Crystals that contain indium: calculated band gaps

The following table reports calculated values of the band gaps for 9 crystals that contain indium, obtained at the DD-r2SCANH level in the unnamed code. The geometries entering these calculations stem from an earlier relaxation with r2SCAN. Mean atomic masses are included for reference and follow from the formulas rather than from any calculation.

| crystal | structure | mean atomic mass (u) | band gap (eV) |
|---|---|---|---|
| InGaZnO4 | R3m | 44.8 | 4.02 |
| Al2In3N5 | R3m | 46.8 | 1.55 |
| AlGa2InP4 | Amm2 | 50.6 | 2.00 |
| Al2In3P5 | R3m | 55.3 | 2.12 |
| LiInSeS | I2_12_12_1 | 58.2 | 3.54 |
| AlGa2InAs4 | Amm2 | 72.6 | 1.26 |
| Al2In3As5 | R3m | 77.3 | 1.14 |
| AlGa2InSb4 | Amm2 | 96.0 | 0.71 |
| Al2In3Sb5 | R3m | 100.7 | 0.91 |

Of the crystals in the table, InGaZnO4 has the largest band gap, at 4.02 eV, while AlGa2InSb4 has the smallest, at 0.71 eV. Taken together, the entries show the band gap falling as the mean atomic mass grows in most cases, so that a higher mean atomic mass mostly goes with a smaller band gap. One pair that goes against it is LiInSeS and Al2In3N5. Although LiInSeS has the higher mean atomic mass, 58.2 u compared with 46.8 u, its band gap of 3.54 eV is larger than the 1.55 eV of Al2In3N5. The band gap drops at each step through AlGa2InP4 2.00 eV, AlGa2InAs4 1.26 eV, AlGa2InSb4 0.71 eV, a series in which only one element moves down its group.